The values of electronic permittivity, minimum direct gap and birefringence in the table come from PBE calculations in VASP on 9 crystals of four elements. The mean atomic mass does not come from the calculations but follows from the formula.

| crystal | structure | electronic relative permittivity | minimum direct gap (eV) | birefringence, extraordinary less ordinary index | mean atomic mass (u) |
|---|---|---|---|---|---|
| Sr2HfPbO6 | Fm-3m | 4.77 | 2.292 | 0.00 | 65.7 |
| K2TaNbO6 | R3m | 5.29 | 2.278 | -0.07 | 44.8 |
| ScTiTaO6 | P4_2nm | 6.13 | 2.374 | 0.15 | 41.1 |
| Sr2ZrTiO6 | I4/m | 5.34 | 2.625 | 0.02 | 41.0 |
| Al3Ga2InN6 | P31m | 5.47 | 2.019 | 0.05 | 34.9 |
| RbKCa2F6 | Fm-3m | 2.07 | 6.270 | 0.00 | 31.9 |
| CaLiInF6 | P-31c | 2.19 | 5.443 | -0.02 | 30.6 |
| RbKMg2F6 | Fm-3m | 2.11 | 6.918 | 0.00 | 28.7 |
| KLiSO4 | P6_3 | 2.22 | 5.432 | 0.00 | 20.3 |

The table places RbKMg2F6 at the top in minimum direct gap, with 6.918 eV, and Al3Ga2InN6 at the bottom, with 2.019 eV. Where the electronic permittivity is higher, the minimum direct gap is usually smaller. An exception is ScTiTaO6, whose electronic permittivity of 6.13 is higher than that of K2TaNbO6 (5.29), while its minimum direct gap, 2.374 eV, is larger than that of K2TaNbO6, 2.278 eV.